Listed below are 10 crystals that contain potassium together with their band gap, effective hole mass and density, as obtained from calculations with PBEsol in VASP 6.6.1.

\begin{tabular}{lrrrr}
\hline
crystal & structure & band gap (eV) & hole mass (mₑ) & density (g/cm³) \\
\hline
K2VAgTe4 & Fddd & 0.6 & 0.75 & 4.72 \\
KNaHCl & I-4m2 & 3.6 & 4.48 & 1.75 \\
K5ICl4 & R-3m & 3.5 & 1.16 & 2.35 \\
KAgSb2S4 & C2 & 0.6 & 0.36 & 4.14 \\
Rb3KH4 & Pm-3m & 2.4 & 0.78 & 2.48 \\
KNa4AuSb2 & R-3m & 0.4 & 0.34 & 4.11 \\
K2TeBr3Cl3 & R3m & 2.1 & 1.56 & 3.27 \\
KSc2AgTe4 & P2/m & 0.4 & 0.24 & 5.47 \\
KMnSb & P4/nmm & 0.6 & 0.66 & 4.32 \\
CsKAgBiI4Br2 & I-4m2 & 0.7 & 0.30 & 4.85 \\
\hline
\end{tabular}

Ordering the crystals by effective hole mass shows that the density mostly runs the other way. Those with a larger effective hole mass usually have a lower density. A counterexample is provided by K2VAgTe4 and KNa4AuSb2. The former has the larger effective hole mass, 0.75 mₑ as opposed to 0.34 mₑ, but the higher density, 4.72 g/cm³ as opposed to 4.11 g/cm³. The density ranges from 1.75 g/cm³ for KNaHCl to 5.47 g/cm³ for KSc2AgTe4. For the rest of the table the mean density is 4.30 g/cm³, whereas for the 3 crystals that contain chlorine it is 2.46 g/cm³.

The band gaps reported here are from PBEsol, which usually gives smaller values than measurement.